Calculated density of states near the Fermi level and work function of films with (111) faces

Below are 8 films with (111) faces with their density of states near the Fermi level and work function, as calculated in GPAW with WC. The crystal structures had been relaxed with PBEsol before these calculations.

```
crystal         crystal structure                     film  DOS within 0.2 eV of the Fermi level (states/eV per atom)  work function (eV)
Pt(111)                         –  14 Å, Pt at the surface                                                      1.869               5.811
Pd(111)                       fcc                   13.4 Å                                                      2.176               5.339
TaCo3(111)             Cu3Au type                    6.2 Å                                                      1.720               5.064
NiCu3(111)             Cu3Au type                    8.2 Å                                                      0.508               4.973
Fe3Pt(111)             Cu3Au type                    6.4 Å                                                      1.284               4.941
Al3Rh(111)             Cu3Au type                    8.9 Å                                                      0.397               4.415
Ni3Bi2As4(111)                  –  10 Å, Bi at the surface                                                      0.640               4.013
Co(111)                       fcc                    8.0 Å                                                      0.808               3.971
```

There is a rough trend that the work function is larger where the density of states near the Fermi level is higher. Co(111) and NiCu3(111) do not follow this. The density of states near the Fermi level of Co(111) is higher (0.808 states/eV per atom versus 0.508 states/eV per atom), but its work function of 3.971 eV is smaller than the 4.973 eV of NiCu3(111).